For 8 point defects in crystals that contain tellurium, the maximum atomic spin moment and gap between filled and empty levels given here were computed at the HSE06 level using VASP. The geometries were taken from an earlier relaxation performed with PBE.

```
crystal      crystal structure                                              defect  max. spin moment of an atom (μB)  gap between filled and empty levels (eV)
Ga2CdTe4                   I-4                          Cu-doped, cell of 35 atoms                              0.16                                      0.05
PtTe2                        –                   Bi-doped, sheet, cell of 36 atoms                              0.09                                      0.33
GeSb2Te2Se2                  –                   Bi-doped, sheet, cell of 28 atoms                              0.20                                      0.05
ZnCdTe2                   P3m1  11.1% Li, −0.5% biaxial strain in the (0001) plane                              0.07                                      0.00
Cd3Te2Se                  Imm2                          Sb-doped, cell of 30 atoms                              0.20                                      0.15
BaTe                 rock salt                        Ba vacancy, cell of 31 atoms                              0.12                                      0.00
ZnHgTeSe                   R3m                          Ga-doped, cell of 28 atoms                              0.09                                      0.08
Sb2Te2Se                     –                   Bi-doped, sheet, cell of 35 atoms                              0.14                                      0.09
```

The maximum atomic spin moment and the gap between filled and empty levels appear to be unrelated for the crystals considered here.